# Young's modulus, maximum zone-centre phonon frequency without LO shift, volume per atom and elastic constant C13 of crystals that contain tin: Calculated Values

Calculated with PET-OMat-S in UPET, the Young's modulus, maximum zone-centre phonon frequency without LO shift, volume per atom and elastic constant C13 of 17 crystals that contain tin are collected in the table below.

```
crystal     structure  Young's modulus (GPa)  max. phonon at Γ, no LO shift (cm⁻¹)  volume per atom (Å³)  C13 (GPa)
Fe3SiSn           R3m                  149.1                                315.47                14.357      51.49
Hf6SiSnB          P-6                  174.9                                510.98                19.093      97.90
Mg2SiSnN4         I-4                  192.1                                745.06                12.519     118.93
Si5Sn3           P3m1                   73.8                                433.53                25.565      35.97
HfTi5Sn4         P4/m                  139.9                                264.54                20.035      71.38
Ti2Fe4SnC        R-3m                  147.1                                512.56                12.195      93.35
PtIr3Sn4           R3                  102.5                                183.91                18.703     114.74
LaCeAl2Sn2      P-6m2                   82.2                                307.01                26.192      39.40
GeSnSeS           R3m                   51.9                                222.83                24.713      23.80
Mn3Fe3Sn2        P4mm                  130.8                                255.24                14.106      51.92
CdFe3Sn           R3m                   87.6                                259.50                15.997      44.40
Si3Ge5Sn3C       P3m1                   93.4                                519.90                23.495      31.33
Cd4SnSe3S2       R-3m                   68.5                                208.08                23.354      43.05
Mn6SnBi         P-6m2                  200.0                                328.54                13.831      97.84
TaSnS8           P422                   60.6                                407.22                22.307      13.41
CeCo2GeSn        I4mm                  102.9                                279.92                18.326      84.39
PbSnS3            R3m                   22.1                                314.11                27.499       9.05
```

Where the Young's modulus is higher, the elastic constant C13 is usually higher too. Fe3SiSn and PtIr3Sn4 run against this tendency: Fe3SiSn has the higher Young's modulus (149.1 GPa against 102.5 GPa), yet its elastic constant C13 is lower, 51.49 GPa against 114.74 GPa. Si3Ge5Sn3C and Cd4SnSe3S2 form a further exception. The Young's modulus of Si3Ge5Sn3C, 93.4 GPa, is higher than the 68.5 GPa of Cd4SnSe3S2, but its elastic constant C13, 31.33 GPa, is lower than the 43.05 GPa of Cd4SnSe3S2. The 4 crystals that contain sulfur have a mean elastic constant C13 of 22.33 GPa, the others one of 71.77 GPa.

Calculations of this kind do not show whether all of these crystals can be made. Some exist only on paper.